## Crystals that contain oxygen compared by elastic constant C33, Debye temperature and minimum optical phonon frequency

We calculated the elastic constant C33, Debye temperature and minimum optical phonon frequency for 15 crystals that contain oxygen with PET-MAD-S 1.6 in UPET 0.3.1, and the results are listed below.

```
crystal,structure,C33 (GPa),elastic Debye temperature (K),min. optical phonon at Γ (cm⁻¹)
MoGePbO6,P312,105.2,350.0,-78.7
HfCdMoO6,P312,124.1,366.3,-39.6
V2In4O7,P-3m1,54.2,203.3,24.2
BaMoGeO6,P312,109.4,370.1,34.9
MoGeO2,R-3m,289.9,427.9,94.3
Mg4Sb2O9,P-3c1,279.3,646.0,95.5
Mg4As2O9,P-3c1,320.5,723.6,99.4
CoPtSeO,R3m,541.7,345.1,105.3
SnO2,rutile,424.6,546.7,116.5
ZnSiO3,R3c,410.5,847.6,124.8
Li2ZrWO6,R3,238.0,537.9,156.8
Zr2N2O,I4/mmm,264.4,389.5,159.5
Li2SbPO6,R-3,312.1,818.6,169.5
GeO2,P4_2/mnm,560.2,762.0,169.9
Cr2CO,P-6m2,649.2,837.2,213.3
```

Crystals with a higher minimum optical phonon frequency mostly have a higher elastic constant C33 as well. Li2ZrWO6 and Mg4As2O9 go against this. With 156.8 cm⁻¹, Li2ZrWO6 has the higher minimum optical phonon frequency (for Mg4As2O9 it is 99.4 cm⁻¹), but the elastic constant C33 of Li2ZrWO6, 238.0 GPa, is lower than that of Mg4As2O9, 320.5 GPa. A further exception shows up when we compare Zr2N2O with CoPtSeO. Even though Zr2N2O has the higher minimum optical phonon frequency of the two (159.5 cm⁻¹ versus 105.3 cm⁻¹), the elastic constant C33 of Zr2N2O is lower, with 264.4 GPa while CoPtSeO reaches 541.7 GPa. On average, the elastic constant C33 is 157.2 GPa for the 4 crystals that contain molybdenum and 368.6 GPa for the remaining ones.

If you spot a negative number among the phonon frequencies below, read it as an imaginary frequency. Imaginary frequencies mean the structure is not stable in the form shown.